For 6 crystals of space group Cmc2_1 that contain oxygen we calculated the net spin moment per atom outside the frozen 4f shells and band gap on the k-point mesh with r2SCAN in VASP, and the results are gathered in the table below. These calculations start from structures that had already been relaxed with PBE+U. Gaps under 0.1 eV are given as zero. Note on the columns: the mean atomic mass follows from the formula alone and does not depend on the calculations.

| crystal | net moment per atom, without frozen 4f (μB) | gap on the k-point mesh (eV) | mean atomic mass (u) |
|---|---|---|---|
| CaSmCrO4 | 0.000 | 2.47 | 44 |
| Sm3FeO6 | 0.500 | 2.51 | 60 |
| BaHoCo4O7 | 0.067 | 0.00 | 50 |
| CaPrCrO4 | 0.000 | 2.45 | 42 |
| CaSmCoO4 | 0.000 | 0.68 | 45 |
| SrHoMn4O7 | 0.047 | 0.00 | 45 |

Knowing the band gap on the k-point mesh of a crystal here does not tell you much about its mean atomic mass, since the two are not related in any obvious way. Although the band gap on the k-point mesh of CaSmCrO4 (2.47 eV) is almost equal to that of Sm3FeO6 (2.51 eV), the two crystals differ markedly in mean atomic mass: 44 u against 60 u. For the 3 crystals that contain samarium, the band gap on the k-point mesh averages 1.89 eV, whereas the other crystals come to 0.82 eV on average. It should be kept in mind that some of these crystals exist only on paper, and calculations like these cannot show whether they can be made.